Calculated minimum optical phonon frequency, elastic constant C33 and longitudinal speed of sound for crystals of space group I-42m

For 15 crystals of space group I-42m, the minimum optical phonon frequency, elastic constant C33 and longitudinal speed of sound were computed at the PET-OMat-S level with UPET. The table gives the results.

| crystal | min. optical phonon at Γ (cm⁻¹) | C33 (GPa) | longitudinal speed of sound (km/s) |
|---|---|---|---|
| B4AsP3 | 256 | 295 | 9.59 |
| Be3CoO4 | 251 | 249 | 8.91 |
| CaBe3O4 | 227 | 127 | 8.03 |
| Li3PO4 | 242 | 101 | 7.33 |
| ZnGa2SnN4 | 158 | 222 | 6.48 |
| Mg2AlCuS4 | 91 | 90 | 6.12 |
| BeAl2SiAs4 | 108 | 119 | 5.93 |
| Mg2InCuS4 | 80 | 77 | 5.21 |
| BeCd3O4 | 80 | 133 | 5.01 |
| Mg2AlCuSe4 | 69 | 75 | 4.64 |
| LiAg2PS4 | 44 | 62 | 4.12 |
| NbCu3Se4 | 51 | 78 | 3.88 |
| Mg2AlCuTe4 | 53 | 57 | 3.82 |
| Zn2AlAgTe4 | 38 | 56 | 3.55 |
| Ga2NiSe4 | 68 | 44 | 3.18 |

- The longitudinal speed of sound spans from 3.18 km/s for Ga2NiSe4 to 9.59 km/s for B4AsP3.
- The table shows a tendency for the longitudinal speed of sound to rise along with the minimum optical phonon frequency.
- An exception appears between Ga2NiSe4 (minimum optical phonon frequency 68 cm⁻¹, longitudinal speed of sound 3.18 km/s) and LiAg2PS4 (minimum optical phonon frequency 44 cm⁻¹, longitudinal speed of sound 4.12 km/s). The minimum optical phonon frequency is higher for Ga2NiSe4, but its longitudinal speed of sound is lower.
- The 3 crystals that contain selenium have a mean longitudinal speed of sound of 3.90 km/s, the others one of 6.17 km/s.
- The series Mg2AlCuS4 6.12 km/s, Mg2AlCuSe4 4.64 km/s, Mg2AlCuTe4 3.82 km/s replaces one element by the next heavier one in its group. The longitudinal speed of sound drops each time.

It remains open from these calculations whether all of the crystals can be made, since some exist only on paper.